Unnamed-code calculations with PBE+D3(BJ) provided the elastic constant C33, density, mean nearest-neighbour distance and bulk modulus of the 13 crystals that contain sulfur in the table.

```
crystal           C33 (GPa)  density (g/cm³)  mean nearest-neighbour distance (Å)  bulk modulus (GPa)
MoSO (P4/nmm)         73.97            5.920                                2.248                  85
Re2SeS3 (P3m1)        73.41            8.727                                2.412                  50
TaMoS4 (P-6m2)        66.51            6.208                                2.433                  60
Ti3SeS5 (P3m1)        56.73            3.837                                2.422                  45
Ti2Se3S (P3m1)        56.60            5.071                                2.495                  43
As4Te3S3 (R3m)        49.09            5.577                                2.690                  45
ZrNb2SnS8 (P3m1)      48.61            4.463                                2.517                  43
Zr2Se3S (P3m1)        47.97            5.273                                2.641                  37
Hf2Se3S (P3m1)        44.90            7.335                                2.626                  37
ZrSnSe2S2 (P3m1)      37.57            5.027                                2.618                  35
PtSnSe2S2 (P3m1)      32.78            6.816                                2.542                  42
Sn2TeSeS2 (P3m1)      31.43            5.559                                2.693                  32
Sn2Se3S (P3m1)        30.61            5.651                                2.686                  34
```

A higher bulk modulus tends to accompany a higher elastic constant C33, though not in every case. PtSnSe2S2 and Zr2Se3S are one exception. PtSnSe2S2 has the higher bulk modulus of the two, 42 GPa compared with 37 GPa, while its elastic constant C33, 32.78 GPa, is lower than that of Zr2Se3S, 47.97 GPa. Averaged over the 5 crystals that contain tin, the elastic constant C33 is 36.20 GPa. Over the other crystals it is 58.65 GPa. The highest and lowest values of the elastic constant C33 are those of MoSO (73.97 GPa) and Sn2Se3S (30.61 GPa).